**Substitution energy, change in volume per atom and distance to the site's neighbours for a set of phosphorus-doped crystals that contain carbon**

Listed here are substitution energy, change in volume per atom and distance to the site's neighbours for 12 phosphorus-doped crystals that contain carbon. They were obtained from calculations with UPET at the PET-OMat-S level.

```
crystal   crystal structure                                                             defect  substitution energy (eV)  change in volume (%)  mean distance to neighbours (Å)
Si7C                  P-4m2                                          P-doped, cell of 32 atoms                       0.5                -0.307                           2.1663
TaSiC2               P6_3mc                                          P-doped, cell of 32 atoms                       0.0                 2.876                           2.2685
Al4C3                  R-3m                                          P-doped, cell of 28 atoms                       1.1                 4.966                           2.2821
Al2CS                   R3m  P-doped, −2% biaxial strain in the (0001) plane, cell of 28 atoms                      -0.4                 1.315                           2.2908
TaWSi2C4               P3m1                                          P-doped, cell of 32 atoms                      -0.3                 2.873                           2.2937
TiSiC2                  R3m                                          P-doped, cell of 28 atoms                       0.2                 3.283                           2.2959
TiC                P6_3/mmc                                          P-doped, cell of 32 atoms                       0.5                 3.087                           2.3038
W2MoC3                P-6m2                                          P-doped, cell of 24 atoms                       1.4                 3.449                           2.3257
Si4Ge3C               P-43m                                          P-doped, cell of 32 atoms                      -0.5                -1.047                           2.3344
ZrSiC2                 P3m1                                          P-doped, cell of 36 atoms                      -1.6                 2.231                           2.3710
TiTaC2                 R-3m                                          P-doped, cell of 28 atoms                       1.4                 3.330                           2.3796
Ta2NbC3                Immm                                          P-doped, cell of 30 atoms                       1.3                 3.072                           2.4536
```

Of the crystals listed, P-doped Ta2NbC3 has the largest distance to the site's neighbours, at 2.4536 Å, and P-doped Si7C the smallest, at 2.1663 Å. In these data the distance to the site's neighbours is not a useful indicator of the substitution energy. P-doped W2MoC3 and P-doped Si4Ge3C have nearly the same distance to the site's neighbours (2.3257 Å and 2.3344 Å) but clearly different substitution energies (1.4 eV and -0.5 eV).

All defects are treated as neutral, with energies for atoms exchanged with the pure elements.